The gap between filled and empty levels, maximum shift of a host atom and outward shift of the neighbours tabulated here were calculated for 9 point defects in crystals that contain selenium. The calculations used PBEsol and were run in GPAW.

| crystal | crystal structure | defect | gap between filled and empty levels (eV) | max. shift of a host atom (Å) | mean outward shift of neighbours (Å) |
|---|---|---|---|---|---|
| MnZnSe2 | R3m | Zn vacancy, cell of 27 atoms | 0.000 | 0.11 | −0.06 |
| PdSeS | P2_1/c | Se vacancy, cell of 23 atoms | 0.000 | 0.57 | −0.20 |
| Bi2SeO2 | I4/mmm | Bi vacancy, cell of 24 atoms | 0.000 | 0.15 | 0.15 |
| SnSeS | – | Sn vacancy, sheet, cell of 35 atoms | 0.000 | 2.48 | −0.15 |
| SnSe | rock salt | Sn vacancy, cell of 31 atoms | 0.000 | 0.06 | 0.02 |
| Cd2SeS | R3m | Cd vacancy (next to 3 S and 1 Se), cell of 27 atoms | 0.000 | 0.24 | −0.10 |
| Na3CaLuSe4 | P-43m | Na-on-Ca antisite, cell of 36 atoms | 0.000 | 0.13 | −0.01 |
| Ga2CdSe4 | I-4 | Ga vacancy (site 1 of 2), cell of 34 atoms | 0.243 | 0.95 | −0.55 |
| MoSeS | – | S vacancy, sheet, cell of 35 atoms | 1.032 | 0.07 | 0.00 |

The largest outward shift of the neighbours in the table belongs to the Bi vacancy in Bi2SeO2 (0.15 Å). The smallest outward shift of the neighbours belongs to the Ga vacancy in Ga2CdSe4 (−0.55 Å). On balance, a larger outward shift of the neighbours goes with a smaller maximum shift of a host atom in this set. One departure from the trend involves the Bi vacancy in Bi2SeO2 and the Zn vacancy in MnZnSe2. The outward shift of the neighbours is 0.15 Å for the Bi vacancy in Bi2SeO2 and −0.06 Å for the Zn vacancy in MnZnSe2, whereas the maximum shift of a host atom is 0.15 Å and 0.11 Å respectively, so the maximum shift of a host atom of the Bi vacancy in Bi2SeO2 is larger despite its larger outward shift of the neighbours.